Crystals of space group P2_1/c that contain tellurium: density, lattice parameter a and band gap

The table lists density, lattice parameter a and band gap for 18 crystals of space group P2_1/c that contain tellurium, calculated with PBEsol in VASP 6.6.1.

| crystal | density (g/cm³) | a (Å) | band gap (eV) |
|---|---|---|---|
| K2TeCl6 | 2.62 | 7.0427 | 2.8 |
| TiTe2O6 | 4.57 | 5.3767 | 2.8 |
| CsInTe3 | 5.16 | 7.9082 | 1.0 |
| GeTe2O6 | 5.32 | 5.2432 | 3.6 |
| VTeO4 | 5.47 | 4.9953 | 0.1 |
| BaPTe3 | 5.48 | 7.8045 | 1.0 |
| LiScTe4 | 5.56 | 6.9222 | 0.0 |
| LaCuTeS | 6.65 | 6.3913 | 0.3 |
| MgMnTe4 | 6.72 | 6.7016 | 0.0 |
| MgPdTe4 | 6.73 | 6.7180 | 0.0 |
| WTeO6 | 6.80 | 5.1202 | 1.8 |
| PbPTe3 | 6.81 | 7.5119 | 0.4 |
| MgCoTe4 | 6.83 | 6.6938 | 0.0 |
| CoAgTe4 | 8.10 | 6.6328 | 0.0 |
| AgIrTe4 | 9.14 | 6.7551 | 0.0 |
| CoAuTe4 | 9.21 | 6.6358 | 0.0 |
| PdPtTe4 | 9.45 | 6.5975 | 0.0 |
| Pt5Te4 | 12.86 | 6.8827 | 0.0 |

Here the band gap gives no clear indication of the lattice parameter a.

With PBEsol, calculated band gaps usually come out smaller than in experiment.